### Calculated elastic constant C33 and Young's modulus for crystals that contain aluminium

Using UPET with PET-OMAD-S, we computed the elastic constant C33 and Young's modulus of 12 crystals that contain aluminium. The results are listed in the table.

\begin{tabular}{lrrr}
\hline
crystal & structure & C33 (GPa) & Young's modulus (GPa) \\
\hline
Al2CdS4 & I-4 & 56 & 57.5 \\
Al2Ga2SbAs3 & P-4m2 & 90 & 84.2 \\
AlGa2SbP2 & I-4m2 & 99 & 90.9 \\
Al6Cu2Ru & I4/mmm & 153 & 109.2 \\
Al2CdPt & P-3m1 & 209 & 58.1 \\
Al2CuRu & P4/mmm & 259 & 218.2 \\
TiAl7Rh3W & P312 & 268 & 158.6 \\
Ti5NbAl2C4 & P3m1 & 272 & 276.4 \\
Nb3AlPtMo3 & R3 & 308 & 244.5 \\
TiAl2Ru3 & P4/mmm & 336 & 260.1 \\
Ta3Al4C6 & R-3m & 398 & 341.2 \\
NbAlC2 & P-6m2 & 494 & 259.1 \\
\hline
\end{tabular}

Of all the crystals in the table, Ta3Al4C6 had the highest Young's modulus (341.2 GPa), and Al2CdS4 had the lowest Young's modulus (57.5 GPa). When the crystals were compared, those with a higher elastic constant C33 mostly also had a higher Young's modulus. Al2CdPt and AlGa2SbP2 went against this. With 209 GPa, Al2CdPt had a higher elastic constant C33 than AlGa2SbP2, which had 99 GPa. Even so, the Young's modulus of Al2CdPt, 58.1 GPa, was lower than that of AlGa2SbP2, 90.9 GPa.